Crystals of space group Pmmm that contain iridium: formation energy and lattice parameter a

This table lists the formation energy and lattice parameter a of 6 crystals of space group Pmmm that contain iridium. We calculate all values with LDA in VASP.

| crystal | formation energy (eV/atom) | a (Å) |
|---|---|---|
| RhIrWMo | −0.272 | 3.8479 |
| AlIrWMo | −0.275 | 3.1042 |
| IrRuWMo | −0.152 | 3.8396 |
| Fe2Ni2Pd3Ir | 0.029 | 3.5678 |
| TaCoIrRu | −0.409 | 3.7500 |
| PtIrWMo | −0.306 | 3.8265 |

We see no clear link between the formation energy and the lattice parameter a across this table. The lattice parameter a ranges from 3.1042 Å for AlIrWMo to 3.8479 Å for RhIrWMo.